We calculated the Fermi velocities of 10 crystals of space group Cmmm with WC as implemented in FLEUR, and the values are collected in the table. The geometries used here were taken from earlier relaxations with PBEsol. The mean atomic mass in the table was obtained from the chemical formula and was not a result of the calculations.

| crystal | mean Fermi velocity (×10⁵ m/s) | mean atomic mass (u) |
|---|---|---|
| TaW3 | 7.52 | 183.1 |
| AlW | 7.25 | 105.4 |
| Nb2WMo | 7.00 | 116.4 |
| AgW | 5.62 | 145.9 |
| TaNb | 5.44 | 136.9 |
| NbAg | 5.33 | 100.4 |
| MgW | 4.98 | 104.1 |
| TiNbGe2 | 4.05 | 71.5 |
| CoCu3 | 3.42 | 62.4 |
| NiCu | 3.37 | 61.1 |

The Fermi velocity tended to be higher where the mean atomic mass was higher, with some exceptions. An exception was AgW, whose mean atomic mass of 145.9 u exceeded the 105.4 u of AlW, while its Fermi velocity of 5.62 ×10⁵ m/s was lower than the 7.25 ×10⁵ m/s of AlW. The crystals AlW and MgW had nearly the same mean atomic mass (105.4 u and 104.1 u) but clearly different values of Fermi velocity (7.25 ×10⁵ m/s and 4.98 ×10⁵ m/s). Grouping the crystals showed that the 5 that contain tungsten had an average Fermi velocity of 6.47 ×10⁵ m/s, while the remaining ones had an average of 4.32 ×10⁵ m/s. The Fermi velocity ranged from 3.37 ×10⁵ m/s for NiCu to 7.52 ×10⁵ m/s for TaW3.